This section records the Young's modulus, band gap and elastic constant C44 calculated for 8 crystals of four elements. All values came from r2SCAN+rVV10 calculations carried out in the unnamed code.

| crystal | Young's modulus (GPa) | band gap (eV) | C44 (GPa) |
|---|---|---|---|
| LaBiI2O2 (P4mm) | 47 | 1.921 | 9.0 |
| TiSnSeS3 (P3m1) | 59 | 0.216 | 9.9 |
| ZrWTe2S2 (P-6m2) | 25 | 0.000 | 14.5 |
| WMoTe2S2 (P-6m2) | 83 | 0.000 | 17.1 |
| Pb3TeSeS (P3m1) | 75 | 0.720 | 47.1 |
| TiSnPb2O6 (P4mm) | 167 | 2.786 | 51.1 |
| Sr2HfPbO6 (Fm-3m) | 212 | 3.340 | 68.7 |
| Y2ScAlO6 (P-6m2) | 208 | 3.615 | 106.2 |

The table showed a tendency for the elastic constant C44 to be higher in crystals where the Young's modulus was higher. This tendency did not hold for LaBiI2O2 and ZrWTe2S2. Although LaBiI2O2 had the higher Young's modulus (47 GPa against 25 GPa), its elastic constant C44 of 9.0 GPa was lower than the 14.5 GPa of ZrWTe2S2. For the 4 crystals in the table that contain sulfur, the elastic constant C44 averaged 22.2 GPa. The remaining crystals averaged 58.8 GPa.